### Crystals that contain lead and their calculated band gap and elastic constant C11

This brief covers 10 crystals that contain lead. Their band gap and elastic constant C11, as listed in the table, were calculated with PBEsol in the unnamed code.

```
crystal             band gap (eV)  C11 (GPa)
SrSn2PbO6 (P4/mmm)          1.415     300.88
LiRePb2O6 (Fm-3m)           1.234     143.58
Th3Pb2 (P4/mbm)             0.000     131.24
LaAuPb (P6_3mc)             0.000     130.25
LiPbN (P4_2/mmc)            0.000     106.58
SnPb6S7 (R-3m)              0.000     101.73
Pb3SeS2 (I4/mmm)            0.152      98.11
GePb4Te5 (R-3m)             0.503      84.26
Pb4Te3Se (R3m)              0.286      70.22
Zn3PbTe4 (P6_3mc)           0.296      48.42
```

The elastic constant C11 and the band gap of these crystals do not appear to be related in any systematic way.

It is known that PBEsol generally underestimates band gaps relative to measurement.